**Outward shift of the neighbours and defect formation energy across a set of nitrogen vacancies**

We start from 11 nitrogen vacancies. For each of them the table gives the outward shift of the neighbours and defect formation energy, calculated at the MACE-MPA-0+D3(BJ) level with MACE.

| crystal | crystal structure | defect | mean outward shift of neighbours (Å) | defect formation energy (eV) |
|---|---|---|---|---|
| Al5GaN6 | Cm | N vacancy (site 6 of 6), cell of 35 atoms | -0.064 | 5.8 |
| Si2GeN4 | P2_1/m | N vacancy (site 4 of 4), cell of 27 atoms | -0.086 | 4.9 |
| Mg3ZnSi4N8 | P1 | N vacancy (site 2 of 8), cell of 31 atoms | -0.071 | 4.7 |
| Al2Ga3InN6 | Cm | N vacancy (next to 2 Al and 2 Ga), cell of 35 atoms | -0.048 | 4.3 |
| Sc5InN6 | C2/m | N vacancy (next to 6 Sc), cell of 23 atoms | 0.072 | 4.3 |
| Ge2SiN4 | R3m | N vacancy (site 3 of 4), cell of 27 atoms | -0.021 | 4.0 |
| YScAlN3 | P3m1 | N vacancy (next to 3 Sc and 3 Y), cell of 23 atoms | 0.048 | 3.8 |
| Al3InN4 | P-43m | N vacancy, cell of 31 atoms | -0.030 | 3.6 |
| ScAlN2 | P4/mmm | N vacancy (next to 4 Al and 2 Sc), cell of 31 atoms | 0.116 | 2.2 |
| InN | wurtzite | N vacancy, cell of 35 atoms | -0.146 | 1.3 |
| Ge3Sn3N8 | Pm | N vacancy (site 2 of 8), cell of 27 atoms | -0.141 | 1.2 |

The outward shift of the neighbours ranges from -0.146 Å for the N vacancy in InN to 0.116 Å for the N vacancy in ScAlN2. Knowing the outward shift of the neighbours of a crystal here tells us little about its defect formation energy. If we take only the 3 crystals that contain scandium, we find a mean outward shift of the neighbours of 0.079 Å, compared with -0.076 Å for all others. These are neutral defects. The energies assume that atoms are exchanged with the pure elements.